Films with (10-10) faces, with computed ionisation energy, minimum direct gap and electron affinity

The table below lists the ionisation energy, minimum direct gap and electron affinity of 8 films with (10-10) faces, as calculated with HSE06 in the unnamed code.

| crystal | crystal structure | film | ionisation energy (eV) | minimum direct gap (eV) | electron affinity (eV) |
|---|---|---|---|---|---|
| ZrGe2O6(10-10) | P-31m | 12.7 Å | 8.2 | 4.704 | 3.618 |
| AlCuO2(10-10) | P6_3/mmc | 4.9 Å | 5.4 | 4.048 | 2.645 |
| Mg3N2(10-10) | P6_3/mmc | 6.0 Å | 3.9 | 1.368 | 2.550 |
| K2Ge2Pb2O7(10-10) | P-3 | 10.0 Å | 5.4 | 3.680 | 1.827 |
| SrNiO3(10-10) | P6_3mc | 18.5 Å | 5.5 | 3.333 | 2.307 |
| In2S3(10-10) | R-3c | 3.8 Å | 7.1 | 2.962 | 4.127 |
| AlAgO2(10-10) | P6_3/mmc | 12.5 Å | 5.9 | 3.363 | 3.388 |
| CsIBr2(10-10) | R-3m | 14.8 Å | 6.6 | 2.979 | 3.612 |

The ionisation energy ranges from 3.9 eV for Mg3N2(10-10) to 8.2 eV for ZrGe2O6(10-10). A tendency can be seen in the table: where the ionisation energy is higher, the electron affinity is usually larger too. If K2Ge2Pb2O7(10-10) is compared with Mg3N2(10-10), the tendency is seen to be reversed. The ionisation energy of K2Ge2Pb2O7(10-10) (5.4 eV) is higher than that of Mg3N2(10-10) (3.9 eV), whereas its electron affinity (1.827 eV) is smaller than that of Mg3N2(10-10) (2.550 eV).